# Computed defect formation energy, outward shift of the neighbours and maximum shift of a host atom for calcium vacancies

Below are calculated values for 8 calcium vacancies. The table gives the defect formation energy, outward shift of the neighbours and maximum shift of a host atom, computed with PBE in VASP 6.6.1.

```
crystal   crystal structure                                                                 defect  defect formation energy (eV)  mean outward shift of neighbours (Å)  max. shift of a host atom (Å)
CaNi2Si2             I4/mmm                                           Ca vacancy, cell of 24 atoms                           3.4                                -0.009                           0.03
CaGa2P2            P6_3/mmc                                           Ca vacancy, cell of 29 atoms                           3.3                                 0.038                           0.06
CaGa2Sb2               R-3m                                           Ca vacancy, cell of 34 atoms                           2.3                                -0.047                           0.09
CaS                  I4/mmm  Ca vacancy, −1.5% biaxial strain in the (001) plane, cell of 31 atoms                           7.2                                 0.068                           0.10
CaZrPt6              P4/mmm                                           Ca vacancy, cell of 31 atoms                           3.6                                -0.090                           0.14
Ca3BN3               P4/mmm                             Ca vacancy (6-fold site), cell of 27 atoms                           4.9                                 0.155                           0.18
CaLaAlO4               I4mm                                           Ca vacancy, cell of 34 atoms                           8.0                                 0.140                           0.22
CaCN2                  R-3m                                           Ca vacancy, cell of 31 atoms                           7.7                                 0.257                           0.26
```

The Ca vacancy in CaLaAlO4 has the highest defect formation energy in the table, 8.0 eV. The Ca vacancy in CaGa2Sb2 has the lowest, 2.3 eV. Crystals with a higher defect formation energy mostly have a larger maximum shift of a host atom as well. Compare the Ca vacancy in CaNi2Si2 with the Ca vacancy in CaGa2Sb2. The defect formation energy is 3.4 eV for the Ca vacancy in CaNi2Si2 and 2.3 eV for the Ca vacancy in CaGa2Sb2. The maximum shift of a host atom is 0.03 Å for the Ca vacancy in CaNi2Si2 and 0.09 Å for the Ca vacancy in CaGa2Sb2, so it is smaller for the crystal with the higher defect formation energy.

The defects carry no charge. Their energies refer to the pure elements as the source and sink of atoms.